A comparison of density, maximum zone-centre phonon frequency without LO shift and minimum optical phonon frequency across crystals of space group R3m that contain tungsten

The table below collects the density, maximum zone-centre phonon frequency without LO shift and minimum optical phonon frequency of 9 crystals of space group R3m that contain tungsten, all of which were calculated with PET-OMat-S in UPET.

```
crystal  density (g/cm³)  max. phonon at Γ, no LO shift (cm⁻¹)  min. optical phonon at Γ (cm⁻¹)
Nb3VWC5            8.838                                 647.2                               64
ZrWSiN             9.101                                 501.4                              116
Ti3Co8W            9.109                                 374.2                              -66
TiWMoC2            9.871                                 635.3                              108
ZrWMoC2           10.173                                 600.3                              108
Nb4W3             12.266                                 212.6                               22
HfWMoC2           12.590                                 616.7                               93
Ta3WMo3           14.366                                 234.3                              123
V2Ir9W            19.492                                 252.3                               94
```

Of all the crystals listed, Ta3WMo3 shows the highest minimum optical phonon frequency (123 cm⁻¹), while the lowest minimum optical phonon frequency belongs to Ti3Co8W (-66 cm⁻¹). No clear relation between the minimum optical phonon frequency and the density emerges from these results. Where the table of phonon frequencies contains a negative value, this stands for an imaginary frequency. A structure with such a mode is not stable in the form in which it was calculated.